### Calculated substitution energy, change in volume per atom and distance to the site's neighbours for bromine-doped crystals

For 8 bromine-doped crystals, substitution energy, change in volume per atom and distance to the site's neighbours were computed at the PET-OMat-S+D3(BJ) level with UPET 0.3.1, as listed below.

```
crystal       crystal structure                      defect  substitution energy (eV)  change in volume (%)  mean distance to neighbours (Å)
CdTe                     P3_121  Br-doped, cell of 24 atoms                     -0.63                 -4.15                           3.0155
ZrSnSe2S2                  P3m1  Br-doped, cell of 24 atoms                     -0.28                  1.91                           2.8829
Ge                      diamond  Br-doped, cell of 54 atoms                      1.57                  1.70                           2.8057
HfSnSe3S                   P3m1  Br-doped, cell of 24 atoms                     -0.21                  1.76                           2.8858
SbSI                       Pnma  Br-doped, cell of 24 atoms                     -0.29                 -1.04                           2.9463
In4Se3S                    P3m1  Br-doped, cell of 32 atoms                      0.29                  1.74                           2.8354
Bi2Sb2Te3Se3                R3m  Br-doped, cell of 40 atoms                     -0.38                  0.09                           2.9978
PtSnSe2S2                    Pm  Br-doped, cell of 24 atoms                     -0.34                  1.32                           2.8217
```

- The change in volume per atom is largest for Br-doped ZrSnSe2S2 at 1.91 % and smallest for Br-doped CdTe at -4.15 %.
- The change in volume per atom and the substitution energy tend to increase together across the table.
- Br-doped ZrSnSe2S2 and Br-doped Ge go against this: Br-doped ZrSnSe2S2 has the larger change in volume per atom (1.91 % against 1.70 %), yet its substitution energy is lower, -0.28 eV against 1.57 eV.
- Averaged over the 5 crystals that contain selenium, the change in volume per atom is 1.36 %. The remaining entries average -1.16 %.

All defects are taken as neutral, and the energies refer to atoms exchanged with the pure elements.